Using the unnamed code and PBE, we obtained the outward shift of the neighbours, maximum shift of a host atom, defect formation energy and density of states near the Fermi level of 15 point defects in crystals that contain tantalum, listed in the table that follows.

```
crystal     crystal structure                                               defect  mean outward shift of neighbours (Å)  max. shift of a host atom (Å)  defect formation energy (eV)  DOS within 0.4 eV of the Fermi level (states/eV per atom)
Ta2NbN3                   P-6                         Nb vacancy, cell of 35 atoms                                  0.06                            0.1                         3.747                                                      0.202
TaNbAsP                  Imm2                  Ta-on-Nb antisite, cell of 36 atoms                                  0.00                            0.0                         0.254                                                      0.228
Ti2Ta2NbC5                 Cm           Ti vacancy (site 2 of 2), cell of 29 atoms                                  0.07                            0.1                         5.896                                                      0.268
TiTaC2                 P4/mmm  C vacancy (next to 2 Ta and 4 Ti), cell of 31 atoms                                  0.11                            0.1                         0.684                                                      0.294
TaNbVN3                  Amm2                          V vacancy, cell of 29 atoms                                  0.13                            0.2                         3.898                                                      0.298
TaSiAs                 P4/nmm                  Ta-on-As antisite, cell of 24 atoms                                  0.00                            0.1                         3.072                                                      0.318
Ta2NbCN2                   Pm                         Nb vacancy, cell of 35 atoms                                  0.08                            0.1                         6.163                                                      0.325
TaW2N3                  P-6m2                   Ta-on-W antisite, cell of 24 atoms                                  0.00                            0.0                        -2.289                                                      0.420
TaWSe4                      –                   W vacancy, sheet, cell of 35 atoms                                  0.01                            0.2                         3.885                                                      0.499
TaW2                     Fmmm                   Ta-on-W antisite, cell of 36 atoms                                  0.01                            0.0                         0.227                                                      0.527
TiTaN2                  P-3m1                          N vacancy, cell of 35 atoms                                  0.05                            0.1                         3.257                                                      0.566
TiTaMo4                  Amm2                  Mo-on-Ta antisite, cell of 36 atoms                                 -0.01                            0.0                         0.065                                                      0.699
TaV4Cr                  F-43m                   Cr-on-V antisite, cell of 24 atoms                                 -0.03                            0.0                        -0.108                                                      0.713
Ta3Mn3Sb2                Pmm2    Mn-on-Sb antisite (site 1 of 2), cell of 32 atoms                                 -0.13                            0.3                         0.120                                                      0.831
Ta2Ag                    Cmmm                  Ta-on-Ag antisite, cell of 36 atoms                                 -0.01                            0.1                        -1.092                                                      0.921
```

Looking at the defect formation energy, the largest value belongs to the Nb vacancy in Ta2NbCN2 (6.163 eV) and the smallest to the Ta-on-W antisite in TaW2N3 (-2.289 eV). Broadly, where the defect formation energy is higher, the outward shift of the neighbours is larger too. The trend does not hold for the W vacancy in TaWSe4 and the C vacancy in TiTaC2. Although the defect formation energy of the W vacancy in TaWSe4 is higher (3.885 eV versus 0.684 eV), its outward shift of the neighbours (0.01 Å) is smaller than that of the C vacancy in TiTaC2 (0.11 Å).

The defects considered here are neutral. Their energies are given for atoms exchanged with the pure elements.